**Table of densities of states near the Fermi level for crystals of three elements**

This table gathers calculated densities of states near the Fermi level for 12 crystals of three elements. The calculations were done in GPAW 26.7.0 with PBE. The mean atomic mass in the table is not a result of the calculations. It follows directly from the formula.

| crystal | DOS within 0.2 eV of the Fermi level (states/eV per atom) | mean atomic mass (u) |
|---|---|---|
| Al3CuPt (P-3m1) | 0.18 | 67.91 |
| LaNbC2 (P4/mmm) | 0.23 | 63.96 |
| Al3CoCu (P3m1) | 0.28 | 40.69 |
| AlInCu (Fmmm) | 0.37 | 68.45 |
| Ga2Ni2Sn (P4/mbm) | 0.44 | 75.11 |
| YRh2Ge2 (I4/mmm) | 0.51 | 88.00 |
| AlNi4Si (P-6m2) | 0.55 | 48.31 |
| NbMoO4 (Cmmm) | 0.59 | 42.14 |
| ScBiO3 (I4/mcm) | 0.59 | 60.39 |
| BaMn2P2 (I4/mmm) | 0.61 | 61.83 |
| HfCrN (Cmmm) | 0.81 | 81.50 |
| ScInSn2 (Heusler) | 1.08 | 99.30 |

Of the crystals in the table, ScInSn2 has the highest density of states near the Fermi level, at 1.08 states/eV per atom, and Al3CuPt has the lowest density of states near the Fermi level, at 0.18 states/eV per atom. In this table the density of states near the Fermi level and the mean atomic mass are not related in any clear way. The mean density of states near the Fermi level is 0.28 states/eV per atom for the 3 crystals that contain copper and 0.60 states/eV per atom for those that do not.